Listed: 8 films with (110) faces, with their band gap, mean nearest-neighbour distance and ionisation energy from LDA calculations in the unnamed plane-wave code.

| crystal | crystal structure | film | band gap (eV) | mean nearest-neighbour distance (Å) | ionisation energy (eV) |
|---|---|---|---|---|---|
| InSb(110) | – | 14 Å, Sb at the surface | 0.5 | 2.783 | 4.68 |
| PbTe(110) | rock salt | 9.0 Å | 0.7 | 3.011 | 4.88 |
| AlAgTe2(110) | I-42d | 13.2 Å | 1.4 | 2.606 | 5.51 |
| TiO2(110) | rutile | 9.6 Å | 1.5 | 1.866 | 7.72 |
| MgV2O6(110) | C2/m | 9.6 Å | 2.5 | 1.728 | 7.65 |
| SiO2(110) | rutile | 8.9 Å | 3.6 | 1.720 | 7.98 |
| Li2SiO3(110) | Cmc2_1 | 9.2 Å | 4.4 | 1.672 | 7.12 |
| CaF2(110) | fluorite | 9.4 Å | 5.9 | 2.255 | 6.98 |

Band gap: maximum 5.9 eV (CaF2(110)), minimum 0.5 eV (InSb(110)). Crystals with a larger band gap mostly have a smaller mean nearest-neighbour distance. CaF2(110) and MgV2O6(110) go against this. CaF2(110) has the larger band gap (5.9 eV against 2.5 eV), yet its mean nearest-neighbour distance is larger: 2.255 Å against 1.728 Å.